The calculations covered 10 films with (0001) faces. They were done in UPET 0.3.1 with PET-OMat-S. The table records the surface energy and mean nearest-neighbour distance for each.

| crystal | crystal structure | film | surface energy (J/m²) | mean nearest-neighbour distance (Å) |
|---|---|---|---|---|
| LiNbO3(0001) | R-3 | 4.7 Å | 0.2 | 1.9210 |
| Y2O3(0001) | R-3c | 7.5 Å | 1.3 | 2.1642 |
| Ta2NbCo9(0001) | P-3m1 | 12.6 Å | 2.4 | 2.5335 |
| Ru(0001) | hcp | 12.9 Å | 2.4 | 2.6117 |
| LiZn3(0001) | P6_3/mmc | 6.6 Å | 0.7 | 2.7367 |
| Pd(0001) | hcp | 4.6 Å | 1.2 | 2.7750 |
| Ti3Sn(0001) | P6_3/mmc | 9.5 Å | 1.4 | 2.8128 |
| Ge(0001) | hcp | 5.0 Å | 0.3 | 2.8299 |
| Au(0001) | hcp | 9.6 Å | 0.6 | 2.9155 |
| Ag(0001) | P6_3/mmc | 16.9 Å | 0.7 | 2.9280 |

Surface energy and mean nearest-neighbour distance showed no clear relation in this table. Ag(0001) had the largest mean nearest-neighbour distance in the table, 2.9280 Å. LiNbO3(0001) had the smallest, 1.9210 Å.